In Quantum ESPRESSO, with PBE, the minimum optical phonon frequency, band gap and maximum zone-centre phonon frequency without LO shift were calculated for 8 crystals that contain magnesium, and the table reports the results.

| crystal | min. optical phonon at Γ (cm⁻¹) | band gap (eV) | max. phonon at Γ, no LO shift (cm⁻¹) |
|---|---|---|---|
| MgMnSeS (Pmm2) | 82.54 | 0.92 | 312.6 |
| MgV2O6 (C2/m) | 78.76 | 2.45 | 989.3 |
| MgPb2SeS2 (Immm) | 37.99 | 0.57 | 206.1 |
| Mg2SnO4 (spinel) | 142.82 | 1.95 | 680.1 |
| MgPd3 (Cu3Au type) | 130.64 | 0.00 | 249.2 |
| MgZn2HgSe4 (Pmm2) | 28.45 | 0.63 | 293.0 |
| LaMg3 (Fm-3m) | 159.87 | 0.00 | 222.1 |
| Cs2Mg2BiSb (P4mm) | 46.50 | 0.74 | 237.1 |

The band gap and the maximum zone-centre phonon frequency without LO shift tend to rise together: crystals with a larger band gap mostly show a higher maximum zone-centre phonon frequency without LO shift. An exception is MgPb2SeS2 against MgPd3: MgPb2SeS2 has the larger band gap of the two (0.57 eV against 0.00 eV), yet its maximum zone-centre phonon frequency without LO shift of 206.1 cm⁻¹ is lower than that of MgPd3 (249.2 cm⁻¹).

Some of these crystals exist only on paper, and calculations like these do not tell whether all of them can be made.